**Calculated effective electron mass and effective hole mass of crystals that contain oxygen**

The following table gives the calculated effective electron mass and effective hole mass for each of 8 crystals that contain oxygen. All values were obtained with PBEsol in CP2K. It should be mentioned that the crystal structures had been relaxed with r2SCAN before these values were calculated.

| crystal | electron mass (mₑ) | hole mass (mₑ) |
|---|---|---|
| Ta2O5 (C2/c) | 1.807 | 3.562 |
| ZrHf3O8 (P2/m) | 0.899 | 1.830 |
| Lu3Y3Ta2O14 (C2) | 1.138 | 1.692 |
| KLaZrSnO6 (P-42_1m) | 0.413 | 1.338 |
| Pb2TeO5 (C2/m) | 0.553 | 1.328 |
| Ba2ZrTiO6 (P4/mmm) | 0.584 | 1.242 |
| ZnSiO3 (Imm2) | 0.328 | 0.958 |
| HfGeO4 (R-3m) | 0.367 | 0.955 |

The effective electron mass ranges from 0.328 mₑ for ZnSiO3 to 1.807 mₑ for Ta2O5. A general tendency may be observed here: the larger the effective hole mass, the larger, as a rule, the effective electron mass. Consider, as a counterexample, KLaZrSnO6 and Ba2ZrTiO6. The effective hole mass is 1.338 mₑ for KLaZrSnO6 and 1.242 mₑ for Ba2ZrTiO6, whereas the effective electron mass is 0.413 mₑ and 0.584 mₑ, so the effective electron mass of KLaZrSnO6 is smaller despite its larger effective hole mass.